Calculated shear modulus, transverse speed of sound and longitudinal speed of sound of crystals of space group C2

This table gives calculated shear modulus, transverse speed of sound and longitudinal speed of sound for 14 crystals of space group C2. The calculations used SevenNet-0 and were run in SevenNet 0.13.0. Whether every one of these crystals can actually be made is not settled by such calculations. Some are known only on paper.

<table>
<tr><th>crystal</th><th>shear modulus (GPa)</th><th>transverse speed of sound (km/s)</th><th>longitudinal speed of sound (km/s)</th></tr>
<tr><td>GeSn3F8</td><td>5</td><td>1.1</td><td>1.835</td></tr>
<tr><td>In2Ag2SeS3</td><td>11</td><td>1.5</td><td>3.561</td></tr>
<tr><td>Al2GaAg3Se6</td><td>14</td><td>1.7</td><td>3.662</td></tr>
<tr><td>Li2Ga2Se3S</td><td>16</td><td>2.1</td><td>3.806</td></tr>
<tr><td>TiGe2O6</td><td>17</td><td>2.3</td><td>3.638</td></tr>
<tr><td>LiTaNbAgO6</td><td>18</td><td>1.7</td><td>4.062</td></tr>
<tr><td>SnCO4</td><td>24</td><td>2.3</td><td>4.898</td></tr>
<tr><td>ZrHf5C2</td><td>29</td><td>1.6</td><td>3.258</td></tr>
<tr><td>Al6SbAs2P3</td><td>34</td><td>3.3</td><td>6.230</td></tr>
<tr><td>Al2BBiO6</td><td>37</td><td>2.7</td><td>5.130</td></tr>
<tr><td>In4N3F3</td><td>40</td><td>2.5</td><td>4.997</td></tr>
<tr><td>Y2TaNbO8</td><td>59</td><td>3.0</td><td>5.850</td></tr>
<tr><td>ScInSi2O7</td><td>61</td><td>3.9</td><td>7.537</td></tr>
<tr><td>Ta3NbN4</td><td>147</td><td>3.4</td><td>6.357</td></tr>
</table>

As a rule, though with some exceptions, the transverse speed of sound is higher for crystals whose shear modulus is higher. The tendency does not hold for ZrHf5C2 and Li2Ga2Se3S: ZrHf5C2 has the higher shear modulus of the two, 29 GPa against 16 GPa, but its transverse speed of sound, 1.6 km/s, is lower than that of Li2Ga2Se3S, 2.1 km/s. Among these crystals, Ta3NbN4 shows the highest shear modulus (147 GPa), while GeSn3F8 shows the lowest (5 GPa). A mean shear modulus of 75 GPa is found for the 3 crystals that contain niobium, against 26 GPa for all others in the table.